Crystals of space group Pmm2 that contain germanium compared by density and volume per atom

This memo covers 8 crystals of space group Pmm2 that contain germanium. Their density and volume per atom come from PBEsol calculations run in VASP 6.6.1 and are given in the table that follows.

```
crystal         density (g/cm³)  volume per atom (Å³)
Cd3Pt3Ge2                 12.31                 18.00
Hf5W3Si6Ge2               11.07                 16.48
HfNbSiGe                   9.23                 16.73
ZrNbSiGe                   6.94                 17.05
HfSi2Ge2Sn3O16             6.60                 10.40
WGeO5                      6.57                 12.15
TiNbSiGe                   6.48                 15.48
Ti2Nb2Si3Ge                6.00                 15.17
```

The largest volume per atom in the table belongs to Cd3Pt3Ge2, and the smallest volume per atom belongs to HfSi2Ge2Sn3O16. Sorting by density and by volume per atom gives broadly similar orders, since crystals with a higher density tend to have a larger volume per atom. A counterexample: Hf5W3Si6Ge2 (density 11.07 g/cm³, volume per atom 16.48 Å³) and ZrNbSiGe (density 6.94 g/cm³, volume per atom 17.05 Å³). The density of Hf5W3Si6Ge2 is higher, yet its volume per atom is smaller. The rule to keep in mind: density = mean atomic mass / volume per atom. Take the mass in u and the volume in Å³, then multiply by 1.6605 to obtain g/cm³.